Crystals of space group F-43m that contain tin, density of states near the Fermi level, Fermi velocity and lattice parameter a from calculation

Calculations with PBE in CP2K give the density of states near the Fermi level, Fermi velocity and lattice parameter a of the 11 crystals of space group F-43m that contain tin shown in the table.

```
crystal   DOS within 0.2 eV of the Fermi level (states/eV per atom)  mean Fermi velocity (×10⁵ m/s)   a (Å)
Li2AuSn                                                        0.26                          10.480  6.5587
InCuPtSn                                                       0.49                           7.543  6.7758
CuAuPtSn                                                       0.44                           8.236  6.5066
InAuPdSn                                                       0.52                           7.547  6.9424
Ni2AgSn                                                        0.66                           5.402  6.2673
CuAgPtSn                                                       0.38                           8.856  6.4939
CuPdPtSn                                                       0.43                           8.174  6.3899
AgAu2Sn                                                        0.27                           9.411  6.8220
AgPd2Sn                                                        0.43                           8.603  6.5588
LiMgPdSn                                                       0.28                           9.534  6.5528
CaLiSn2                                                        0.48                           5.658  7.5513
```

The Fermi velocity broadly runs against the density of states near the Fermi level: crystals whose density of states near the Fermi level is higher mostly have a lower Fermi velocity. InAuPdSn departs from this: its density of states near the Fermi level is higher than that of CaLiSn2 (0.52 states/eV per atom against 0.48 states/eV per atom), yet its Fermi velocity is higher (7.547 ×10⁵ m/s against 5.658 ×10⁵ m/s).